**Effective electron mass and band gap of crystals that contain barium**

For 11 crystals that contain barium, we calculated the effective electron mass and band gap. The calculations used rSCAN and were carried out in VASP. A separate method, r2SCAN, was used to relax the structures first. The calculations did not produce the mean atomic mass. It follows from the formula of each crystal.

```
crystal     structure  mean atomic mass (u)  electron mass (mₑ)  band gap (eV)
Ba2SrTi3O9       Cmmm                 43.32               0.628          2.142
BaCaZr2O6       Fm-3m                 45.59               0.523          3.777
BaCaTi2O6       Fm-3m                 36.91               0.612          2.205
Ba2SrTi3O9       Amm2                 43.32               0.732          2.397
BaZrAl2O6      P4/mmm                 37.85               0.655          2.091
Ba3Ga2O6       I4/mmm                 58.86               0.382          1.342
Ba3As2S8        P-3m1                 62.95               0.405          1.539
BaTiAl2O6      P4/mmm                 33.52               1.051          0.563
BaCaHf2O6       Fm-3m                 63.04               0.506          4.196
BaLa2FeO6         R-3                 56.70               2.151          0.777
Ba2SrHf3O9       Cmmm                 69.45               0.486          4.211
```

As a rule, the mean atomic mass is lower where the effective electron mass is larger. BaLa2FeO6 and BaCaTi2O6 break the pattern. The effective electron mass of BaLa2FeO6, 2.151 mₑ, is larger than the 0.612 mₑ of BaCaTi2O6. Even so, its mean atomic mass is higher: 56.70 u against 36.91 u. The series BaCaTi2O6 0.612 mₑ, BaCaZr2O6 0.523 mₑ, BaCaHf2O6 0.506 mₑ swaps one element for the next one down its group. Each swap lowers the effective electron mass.